# Crystals with the hcp structure: volume per atom and density

The table below lists volume per atom and density for 8 crystals with the hcp structure. All values are calculated, using PBE+D3(BJ) in GPAW 26.7.0.

\begin{tabular}{lrr}
\hline
crystal & volume per atom (Å³) & density (g/cm³) \\
\hline
Mg & 21.9 & 1.84 \\
Y & 31.5 & 4.68 \\
Hf & 21.9 & 13.55 \\
Sc & 23.4 & 3.19 \\
Ti & 16.4 & 4.83 \\
Lu & 28.0 & 10.37 \\
Zr & 22.4 & 6.77 \\
Nd & 30.1 & 7.95 \\
\hline
\end{tabular}

For volume per atom, Y is at the top with 31.5 Å³. Ti is at the bottom with 16.4 Å³. I looked for a relation between volume per atom and density. In this table there isn't a clear one. To get the density, divide the mean atomic mass by the volume per atom. With u and Å³ the result times 1.6605 is in g/cm³.